The following table gives the minimum optical phonon frequency, density and shear modulus of 10 crystals that contain niobium, as calculated with PET-OMat-S+D3(BJ) in UPET. The mean atomic mass given in the table was not a result of the calculations but followed directly from the chemical formula.

| crystal | min. optical phonon at Γ (cm⁻¹) | density (g/cm³) | shear modulus (GPa) | mean atomic mass (u) |
|---|---|---|---|---|
| TaNbP2 (Imm2) | 162.62 | 8.968 | 119.76 | 84 |
| NbAsP (C2/m) | 144.89 | 6.508 | 79.45 | 66 |
| NbCrO4 (Cmcm) | 132.97 | 4.488 | 56.33 | 35 |
| TaNb2Sb3 (Cm) | 69.99 | 9.747 | 63.64 | 122 |
| NbSeSBr2 (P-1) | 69.51 | 4.910 | 16.32 | 73 |
| TaNb2AsO10 (P-4) | 67.64 | 5.291 | 45.34 | 43 |
| TaNb2Bi3 (Cm) | 48.44 | 12.229 | 40.05 | 166 |
| TaNbAs2O10 (Pm) | 44.12 | 5.921 | 69.71 | 42 |
| NbBiCl8 (C2/m) | 32.94 | 3.421 | 5.95 | 59 |
| NbBiBr8 (C2/m) | 28.86 | 4.807 | 6.02 | 94 |

- The minimum optical phonon frequency and the shear modulus tended to rise together: where the minimum optical phonon frequency was higher, the shear modulus was usually higher as well.
- A comparison of NbSeSBr2 and TaNbAs2O10 gave a contrary result: NbSeSBr2 had a higher minimum optical phonon frequency (69.51 cm⁻¹, against 44.12 cm⁻¹ for TaNbAs2O10), but its shear modulus was lower (16.32 GPa, against 69.71 GPa).
- The minimum optical phonon frequency ranged from 28.86 cm⁻¹ for NbBiBr8 to 162.62 cm⁻¹ for TaNbP2.
- For TaNb2Sb3 and NbSeSBr2, the minimum optical phonon frequency nearly coincided (69.99 cm⁻¹ against 69.51 cm⁻¹), but the shear modulus did not (63.64 GPa against 16.32 GPa).
- Averaged over the 3 crystals that contain bismuth, the minimum optical phonon frequency was 36.75 cm⁻¹, compared with 98.82 cm⁻¹ for the remaining crystals.

Whether all of these crystals could be prepared was not shown by the calculations, and several existed only in theory.